We report the Fermi velocity, density of states near the Fermi level and formation energy of 9 crystals that contain platinum. The values were obtained from PBEsol calculations in VASP.

| crystal | mean Fermi velocity (×10⁵ m/s) | DOS within 0.2 eV of the Fermi level (states/eV per atom) | formation energy (eV/atom) |
|---|---|---|---|
| CoCuPt (half-Heusler) | 2.2 | 1.2 | 0.5232 |
| ZrTaZnPt (P4mm) | 3.8 | 0.9 | -0.3419 |
| Mn2PdPt (F-43m) | 3.0 | 1.1 | 0.0578 |
| NbAlPtRu (P4mm) | 3.9 | 0.7 | -0.6555 |
| ZnInCdPt (P4mm) | 10.2 | 0.2 | -0.1910 |
| NiPd2Pt (Pmm2) | 2.5 | 1.6 | -0.0059 |
| NiPtRu2 (P3m1) | 3.1 | 1.3 | 0.0342 |
| CoPtRhRu (P4mm) | 3.6 | 1.2 | 0.0153 |
| ScGaAgPt (F-43m) | 6.1 | 0.4 | -0.5939 |

Of all crystals listed, CoCuPt has the highest formation energy (0.5232 eV/atom), while NbAlPtRu has the lowest formation energy (-0.6555 eV/atom). In most cases, the crystals with the higher Fermi velocity have the lower formation energy. The tendency does not hold for ZnInCdPt and NbAlPtRu. Although ZnInCdPt has a higher Fermi velocity, 10.2 ×10⁵ m/s compared with 3.9 ×10⁵ m/s, its formation energy of -0.1910 eV/atom is higher than the -0.6555 eV/atom of NbAlPtRu.